The table lists the bulk modulus and formation energy of 16 crystals of space group R-3, calculated with MACE-MPA-0 in MACE 0.3.16.

| crystal | bulk modulus (GPa) | formation energy (eV/atom) |
|---|---|---|
| La4ZrSi2O12 | 166.26 | -3.32 |
| YScO3 | 150.04 | -3.66 |
| Fe5CuSe6 | 55.19 | -0.09 |
| ZnSnO3 | 151.00 | -1.67 |
| Pd3PtSe8 | 72.21 | -0.27 |
| Li2NbOsS6 | 59.71 | -0.57 |
| Li2TaSbO6 | 136.34 | -2.33 |
| ScInB2O6 | 149.72 | -2.70 |
| SrCaC2O6 | 68.26 | -2.45 |
| Li2NbOsN6 | 67.43 | 0.21 |
| RbSn2As3O12 | 47.53 | -1.61 |
| LaYAl2O6 | 188.39 | -3.44 |
| La4ZrHf2O12 | 143.03 | -3.65 |
| La2ScAlO6 | 173.64 | -3.56 |
| Hf8O13 | 153.33 | -3.24 |
| CaSnO3 | 122.10 | -2.42 |

A higher bulk modulus mostly goes with a lower formation energy, though not in every case. Hf8O13 runs against this trend: its bulk modulus is higher than that of La4ZrHf2O12 (153.33 GPa against 143.03 GPa), yet its formation energy is higher (-3.24 eV/atom against -3.65 eV/atom). A further departure occurs for La4ZrSi2O12 and YScO3: although La4ZrSi2O12 has a higher bulk modulus (166.26 GPa versus 150.04 GPa), its formation energy (-3.32 eV/atom) is higher than that of YScO3 (-3.66 eV/atom). The highest formation energy in the table belongs to Li2NbOsN6 (0.21 eV/atom), the lowest formation energy to YScO3 (-3.66 eV/atom). ZnSnO3 and Hf8O13 have nearly the same bulk modulus, 151.00 GPa and 153.33 GPa, but their formation energy differs clearly, -1.67 eV/atom against -3.24 eV/atom. For the 12 crystals that contain oxygen, the mean formation energy comes to -2.84 eV/atom. The other crystals average -0.18 eV/atom.